Values of gap between filled and empty levels and maximum atomic spin moment for 12 point defects in crystals that contain sulfur are given below. They were computed with VASP 6.6.1 using HSE06. Before the property calculations, each structure was relaxed with r2SCAN+rVV10.

| crystal | crystal structure | defect | gap between filled and empty levels (eV) | max. spin moment of an atom (μB) |
|---|---|---|---|---|
| SnS2 | P6_3mc | B-doped, cell of 24 atoms | 0.000 | 0.227 |
| HfS2 | CdI2 type | Ir-doped, cell of 27 atoms | 0.000 | 0.341 |
| ZrPtTeS3 | P3m1 | V-doped, cell of 24 atoms | 0.000 | 1.738 |
| Mo2TeSe2S | P3m1 | 25% Cl | 0.000 | 0.869 |
| Mn2Ga2S5 | P-3m1 | H interstitial, cell of 37 atoms | 0.000 | 4.503 |
| MoS2 | P6_3/mmc | Co-doped, cell of 24 atoms | 0.042 | 1.848 |
| ZrS2 | CdI2 type | Ag-doped, cell of 27 atoms | 0.255 | 0.195 |
| Sb2S3 | Pnma | Cu-doped, cell of 40 atoms | 0.333 | 0.519 |
| WMo3Te5S3 | Cm | F-doped, cell of 24 atoms | 0.639 | 0.939 |
| WSeS | P-6m2 | W-on-S antisite, cell of 24 atoms | 0.702 | 1.842 |
| SiS2 | Ibam | Fe-doped, cell of 48 atoms | 0.965 | 3.427 |
| SnPS3 | Pc | 25% Al | 1.320 | 0.278 |

Across the listed crystals, gap between filled and empty levels and maximum atomic spin moment vary without a clear connection. Among the crystals listed, maximum atomic spin moment is largest for the H interstitial in Mn2Ga2S5 and smallest for Ag-doped ZrS2, with 4.503 μB and 0.195 μB respectively.